## Crystals of space group R3m that contain sulfur: calculated band gap and maximum atomic spin moment

The following table summarizes calculated band gap and maximum atomic spin moment for 6 crystals of space group R3m that contain sulfur. The calculations employed r2SCAN as implemented in the unnamed plane-wave code. The crystal structures were relaxed beforehand with PBEsol. The mean atomic mass is not a computed quantity but follows directly from the chemical formula.

```json
[
  {"crystal": "MnHgSeS", "band gap (eV)": 0.0, "mean atomic mass (u)": 91.6, "max. spin moment of an atom (μB)": 2.85},
  {"crystal": "CrCdSeS", "band gap (eV)": 0.0, "mean atomic mass (u)": 68.9, "max. spin moment of an atom (μB)": 3.24},
  {"crystal": "MnCoSeS", "band gap (eV)": 0.0, "mean atomic mass (u)": 56.2, "max. spin moment of an atom (μB)": 3.91},
  {"crystal": "MnZnSeS", "band gap (eV)": 0.2, "mean atomic mass (u)": 57.8, "max. spin moment of an atom (μB)": 4.27},
  {"crystal": "MnCdSeS", "band gap (eV)": 0.4, "mean atomic mass (u)": 69.6, "max. spin moment of an atom (μB)": 4.32},
  {"crystal": "MgMnSeS", "band gap (eV)": 1.0, "mean atomic mass (u)": 47.6, "max. spin moment of an atom (μB)": 4.37}
]
```

Among the crystals considered, MgMnSeS has the largest maximum atomic spin moment (4.37 μB), while MnHgSeS has the smallest (2.85 μB). The band gap generally follows the maximum atomic spin moment, being larger in crystals whose maximum atomic spin moment is larger.